For 11 films with (11-20) faces we calculated the ionisation energy and minimum direct gap with PBE, using VASP. The results are collected in the table below.

```
crystal,crystal structure,film,ionisation energy (eV),minimum direct gap (eV)
Al4Ga6Bi5Sb5(11-20),–,"9 Å, Bi at the surface",4.21,0.8
PbSnS2(11-20),R-3m,8.4 Å,4.53,1.3
B2SbAs(11-20),P3m1,7.1 Å,4.96,1.1
AlGa2As3(11-20),P3m1,8.1 Å,5.10,1.3
Al3GaSb3As(11-20),R3m,4.3 Å,5.16,1.5
Ga2SbP(11-20),P3m1,4.1 Å,5.32,1.6
Al3GaAs3P(11-20),R3m,8.0 Å,5.34,1.5
NaAgBrCl(11-20),R3m,6.2 Å,5.55,2.6
Ga2PN(11-20),R3m,3.6 Å,5.67,2.5
MgGaInO4(11-20),R3m,5.1 Å,5.78,1.5
MgTiO3(11-20),R-3,5.1 Å,6.79,3.2
```

Crystals with a higher ionisation energy generally have a larger minimum direct gap as well. This tendency is not without exceptions. MgGaInO4(11-20) has a higher ionisation energy than Ga2SbP(11-20) (5.78 eV against 5.32 eV), yet its minimum direct gap is smaller (1.5 eV against 1.6 eV). Of the crystals in the table, 4 contain antimony. Their mean minimum direct gap is 1.2 eV, whereas the remaining crystals average 2.0 eV. MgTiO3(11-20) shows the largest minimum direct gap (3.2 eV) and Al4Ga6Bi5Sb5(11-20) the smallest (0.8 eV).